## Crystals of three elements: degree of spin polarisation near the Fermi level, density of states near the Fermi level and maximum atomic spin moment

Using SIESTA 5.4.2 with vdW-DF, we calculated the degree of spin polarisation near the Fermi level, density of states near the Fermi level and maximum atomic spin moment of 6 crystals of three elements. Here are the numbers. The crystal structures used here had been relaxed beforehand with PBE. The mean atomic mass in the table comes straight from the formula, not from the calculations.

| crystal | structure | degree of spin polarisation (%) | DOS within 0.2 eV of the Fermi level (states/eV per atom) | max. spin moment of an atom (μB) | mean atomic mass (u) |
|---|---|---|---|---|---|
| TaVSe4 | Cmmm | 77.54 | 0.67 | 1.89 | 91 |
| Fe2CoPd | P-6m2 | 75.51 | 1.25 | 2.72 | 69 |
| FeCoNi | P2/m | 63.70 | 0.82 | 2.69 | 58 |
| Al2CoIr | P4/mmm | 22.07 | 0.30 | 0.30 | 76 |
| PtMoSe4 | Cmmm | 5.89 | 0.77 | 0.79 | 101 |
| FeCuP | P-62m | 0.52 | 0.52 | 2.03 | 50 |

The maximum atomic spin moment is largest for Fe2CoPd (2.72 μB) and smallest for Al2CoIr (0.30 μB). As a rule of thumb for this table, the larger the maximum atomic spin moment, the higher the density of states near the Fermi level, although the trend is not strict.

For FeCuP against PtMoSe4 it works the other way: the larger maximum atomic spin moment belongs to FeCuP (2.03 μB against 0.79 μB), but the density of states near the Fermi level of FeCuP is lower (0.52 states/eV per atom against 0.77 states/eV per atom). Fe2CoPd and FeCoNi have nearly the same maximum atomic spin moment (2.72 μB and 2.69 μB), but clearly different densities of states near the Fermi level: 1.25 states/eV per atom for Fe2CoPd and 0.82 states/eV per atom for FeCoNi. Among the 3 crystals that contain iron, the mean maximum atomic spin moment comes to 2.48 μB. The other crystals reach a mean of 0.99 μB.